Below are band gap and net spin moment per atom of 7 crystals of space group P-1, calculated with HSE06 using VASP 6.6.1. The structures used here had earlier been relaxed with r2SCAN. Unlike the other columns, the mean atomic mass needs no calculation beyond the formula.

```
crystal        mean atomic mass (u)  band gap (eV)  net moment per atom (μB)
HfTiTaRuO8                     53.0          1.501                     0.083
MnCuO2                         37.6          2.046                     0.000
CuWO4                          51.9          2.811                     0.167
Na4CuPdF8                      29.6          3.437                     0.071
Mg2ZnCoF8                      27.1          5.271                     0.250
Mg4Zn2CoNiF16                  27.1          5.285                     0.208
Mg2ZnNiF8                      27.1          6.513                     0.167
```

As a rule, the entries with a higher mean atomic mass are those with a smaller band gap. CuWO4 and MnCuO2 go against this: CuWO4 has the higher mean atomic mass of the two (51.9 u against 37.6 u), yet its band gap is larger, 2.811 eV against 2.046 eV. The mean band gap is 5.690 eV among the 3 crystals that contain zinc and 2.449 eV among the others. Of all entries, Mg2ZnNiF8 has the largest band gap (6.513 eV) and HfTiTaRuO8 the smallest (1.501 eV).